Computed values: volume per atom and density of crystals that contain ruthenium

In this example, VASP 6.6.1 and PBEsol were used to calculate the volume per atom and density for 8 crystals that contain ruthenium, and the results are collected in the table below. Only the mean atomic mass is not calculated here. It is simply derived from the formula of each crystal.

```
crystal             volume per atom (Å³)  density (g/cm³)  mean atomic mass (u)
Ta2AlRu (I4/mmm)                   15.77             12.9                   122
Y3Ru (Pnma)                        25.62              6.0                    92
BaSrRu2O6 (P4/mmm)                 12.35              7.0                    52
Pd2RuBi3 (R-3c)                    21.48             12.1                   157
VRuN2 (P-6)                         9.62              7.8                    45
RuW3 (Pm-3n)                       15.28             17.7                   163
Co7Rh3Ru2 (P321)                   11.67             11.0                    77
FeRuBi2O6 (P4/mmm)                 11.84              9.4                    67
```

As a general pattern, the density tends to be higher where the mean atomic mass is higher. Some crystals may not follow it. Looking closely, Y3Ru and VRuN2 do not fit the pattern. The mean atomic mass is 92 u for Y3Ru and 45 u for VRuN2, while the density is 6.0 g/cm³ for Y3Ru and 7.8 g/cm³ for VRuN2, so the density of Y3Ru is lower. The atoms of Y3Ru are heavier, yet Y3Ru is the less dense of the two. The reason is that they take up more room: 25.62 Å³ per atom against 9.62 Å³ for VRuN2. Density is mean atomic mass divided by volume per atom, so the extra volume more than makes up for the extra mass. Looking down the column, RuW3 has the highest density in the table (17.7 g/cm³), while Y3Ru has the lowest (6.0 g/cm³).